**Films that contain silver: ionisation energy, electron affinity and band gap**

Below are the ionisation energy, electron affinity and band gap of 10 films that contain silver. All values come from LDA calculations run in GPAW. We took structures that had already been relaxed with PBEsol.

\begin{tabular}{lrrrrr}
\hline
crystal & crystal structure & film & ionisation energy (eV) & electron affinity (eV) & band gap (eV) \\
\hline
AgCl(001) & rock salt & 21.8 Å & 5.595 & 4.925 & 0.7 \\
GaAgTe2(110) & I-42d & 6.7 Å & 5.466 & 4.683 & 0.8 \\
GaAgSe2(110) & I-42d & 8.4 Å & 5.866 & 4.543 & 1.3 \\
Li3Ag2I5(110) & – & 10 Å, Ag at the surface & 6.109 & 4.521 & 1.6 \\
Na2AgH3S3(100) & – & 11 Å, Ag at the surface & 5.927 & 4.434 & 1.5 \\
BaTiAg2Se4(001) & I222 & 4.2 Å & 5.821 & 4.326 & 1.5 \\
TaAgO3(11-20) & R-3c & 10.9 Å & 5.982 & 4.255 & 1.7 \\
AgGaS2(110) & I-42d & 4.0 Å & 6.497 & 4.054 & 2.4 \\
AgBiTeO(100) & P4/nmm & 8.1 Å & 4.275 & 4.030 & 0.2 \\
AgBiO2(010) & C2/m & 7.1 Å & 5.175 & 3.519 & 1.7 \\
\hline
\end{tabular}

- The largest band gap in the table belongs to AgGaS2(110) (2.4 eV), and the smallest to AgBiTeO(100) (0.2 eV).
- On the whole, the ionisation energy goes up with the band gap: where the band gap is larger, the ionisation energy is mostly higher too.
- One exception is AgBiO2(010) compared with GaAgSe2(110): AgBiO2(010) has the larger band gap of the two (1.7 eV against 1.3 eV), yet its ionisation energy is lower (5.175 eV against 5.866 eV).